This table lists the transverse speed of sound and density of 13 crystals that contain zirconium. We calculate all values with PET-OMat-S in UPET.

```
crystal            transverse speed of sound (km/s)  density (g/cm³)
Li2ZrTi (Imma)                                2.269              3.1
ZrO2 (I4_1/amd)                               3.050              4.7
ZrGeO4 (Pmn2_1)                               4.309              5.5
ZrHfTi2Si4 (P-1)                              3.866              6.1
ZrCo6Si6 (P6/mmm)                             4.373              6.5
Zr3VN (Cmcm)                                  2.788              6.6
Zr2VZn3 (R-3m)                                2.346              7.0
ZrNbZn2 (Amm2)                                2.263              7.4
Zr2RuN3 (P-3m1)                               4.123              8.0
ZrHfVN3 (P3m1)                                3.791              9.2
LaZrHf2 (Pmm2)                                1.852              9.6
ZrV2W3Si3 (Amm2)                              3.091             10.1
ZrHf3N2 (Amm2)                                2.894             11.6
```

We see no clear link between the transverse speed of sound and the density across this table. The 3 crystals that contain silicon have a mean transverse speed of sound of 3.777 km/s. The others average 2.969 km/s. At 4.373 km/s, the transverse speed of sound of ZrCo6Si6 is the highest in the table. LaZrHf2 sits at the other end with 1.852 km/s.